Values of Fermi velocities for 7 crystals that contain molybdenum. They were calculated in PySCF 2.15.1 with RPBE. Structures were relaxed with PBEsol before these calculations. The mean atomic mass is given for reference. It follows directly from the formula.

```
crystal  structure  mean atomic mass (u)  mean Fermi velocity (×10⁵ m/s)
TaW2Mo        P2/m                 161.1                             7.6
WMo           Cmmm                 139.9                             7.8
TaWMo2        Cmm2                 139.2                             7.1
TaMo2         Fmmm                 124.3                             7.8
MoAs2       I4/mmm                  81.9                             5.6
GaMoAs        I4mm                  80.2                             3.6
VMoN2       P4/mmm                  43.7                             3.8
```

There is a tendency here. Crystals with a higher Fermi velocity usually have a higher mean atomic mass. Compare TaMo2 with TaW2Mo. TaMo2 has the higher Fermi velocity (7.8 ×10⁵ m/s against 7.6 ×10⁵ m/s), but its mean atomic mass is lower (124.3 u against 161.1 u). The 3 crystals that contain tantalum have a mean Fermi velocity of 7.5 ×10⁵ m/s. The others have a mean Fermi velocity of 5.2 ×10⁵ m/s.